Below are gap between filled and empty levels and maximum atomic spin moment for 11 point defects in crystals that contain iron. All numbers come from our own PBE calculations in CP2K. We take structures that were relaxed beforehand with PBEsol, not with the method of these calculations.

```
crystal     crystal structure                                                                 defect  gap between filled and empty levels (eV)  max. spin moment of an atom (μB)
AlFeBi2O6                  R3                                             Sc-doped, cell of 40 atoms                                     1.132                              4.14
Fe2TeSO8F2                 C2                              O vacancy (site 3 of 4), cell of 27 atoms                                     0.714                              4.10
ScFeO3                    R32                                           Sc vacancy, cell of 39 atoms                                     0.588                              3.97
FePO4                  P2_1/c                                             Co-doped, cell of 24 atoms                                     0.329                              4.17
Mg3FeF8                  Cmmm                              F vacancy (site 1 of 3), cell of 23 atoms                                     0.236                              3.83
TiFe2PbO6                  R3                             Fe vacancy (site 1 of 2), cell of 39 atoms                                     0.210                              3.89
KFeSe2                   C2/c                                           Fe vacancy, cell of 31 atoms                                     0.100                              3.01
NaFeO2                   C2/m                                             Ag-doped, cell of 32 atoms                                     0.020                              4.03
Ga3Fe                P4_2/mnm                                                               8.33% Ge                                     0.000                              0.35
FeRuS4                   P2/m  Ru vacancy, +1.5% biaxial strain in the (010) plane, cell of 23 atoms                                     0.000                              0.00
BiFeO3                    R3c                                             Pb-doped, cell of 30 atoms                                     0.000                              3.87
```

We see a general tendency for a larger gap between filled and empty levels to go with a larger maximum atomic spin moment. Not every pair follows the pattern. For the F vacancy in Mg3FeF8 and Ag-doped NaFeO2, the gaps between filled and empty levels are 0.236 eV and 0.020 eV, so the F vacancy in Mg3FeF8 has the larger gap between filled and empty levels, yet the maximum atomic spin moments are 3.83 μB and 4.03 μB, and the maximum atomic spin moment of the F vacancy in Mg3FeF8 is the smaller one. Mean gap between filled and empty levels: 0.428 eV for the 7 crystals that contain oxygen, 0.084 eV for all others.